**Calculated gap between filled and empty levels and maximum shift of a host atom for point defects in crystals that contain oxygen**

This page collects the calculated gap between filled and empty levels and maximum shift of a host atom of 13 point defects in crystals that contain oxygen, obtained with r2SCAN in VASP.

```json
[
  {"crystal": "SiCO4", "crystal structure": "P2_1", "defect": "O vacancy (site 3 of 4), cell of 23 atoms", "gap between filled and empty levels (eV)": 6.0, "max. shift of a host atom (Å)": 0.345},
  {"crystal": "Li3AsO4", "crystal structure": "Pmn2_1", "defect": "O vacancy (site 3 of 3), cell of 31 atoms", "gap between filled and empty levels (eV)": 4.1, "max. shift of a host atom (Å)": 0.317},
  {"crystal": "Sc2AsPO8", "crystal structure": "I-4m2", "defect": "As-on-Sc antisite (site 2 of 2), cell of 36 atoms", "gap between filled and empty levels (eV)": 3.6, "max. shift of a host atom (Å)": 0.175},
  {"crystal": "K2CaC2O6", "crystal structure": "R-3m", "defect": "O vacancy, cell of 32 atoms", "gap between filled and empty levels (eV)": 3.6, "max. shift of a host atom (Å)": 0.364},
  {"crystal": "Al4GeO8", "crystal structure": "C2/m", "defect": "O vacancy (next to 2 Al and 1 Ge), cell of 25 atoms", "gap between filled and empty levels (eV)": 3.1, "max. shift of a host atom (Å)": 0.266},
  {"crystal": "GaInO3", "crystal structure": "R32", "defect": "In-on-Ga antisite, cell of 40 atoms", "gap between filled and empty levels (eV)": 2.4, "max. shift of a host atom (Å)": 0.159},
  {"crystal": "ZrHfO4", "crystal structure": "P-4m2", "defect": "Zr interstitial, cell of 25 atoms", "gap between filled and empty levels (eV)": 1.2, "max. shift of a host atom (Å)": 0.189},
  {"crystal": "NbAlO4", "crystal structure": "I-4m2", "defect": "Al-on-Nb antisite, cell of 30 atoms", "gap between filled and empty levels (eV)": 0.9, "max. shift of a host atom (Å)": 0.098},
  {"crystal": "Ba3Mn2O8", "crystal structure": "R-3m", "defect": "O vacancy (5-fold site), cell of 25 atoms", "gap between filled and empty levels (eV)": 0.6, "max. shift of a host atom (Å)": 0.851},
  {"crystal": "Na3ClO", "crystal structure": "Pm-3m", "defect": "Na vacancy, cell of 34 atoms", "gap between filled and empty levels (eV)": 0.1, "max. shift of a host atom (Å)": 0.456},
  {"crystal": "ZnO", "crystal structure": "rock salt", "defect": "Li interstitial, cell of 33 atoms", "gap between filled and empty levels (eV)": 0.0, "max. shift of a host atom (Å)": 0.311},
  {"crystal": "Mg4ZnO5", "crystal structure": "R-3m", "defect": "Mg vacancy (site 1 of 2), cell of 39 atoms", "gap between filled and empty levels (eV)": 0.0, "max. shift of a host atom (Å)": 0.167},
  {"crystal": "Ba2ZrSnO6", "crystal structure": "P4/mmm", "defect": "Ba vacancy, cell of 29 atoms", "gap between filled and empty levels (eV)": 0.0, "max. shift of a host atom (Å)": 0.118}
]
```

Across these crystals, gap between filled and empty levels and maximum shift of a host atom do not follow each other in any clear way.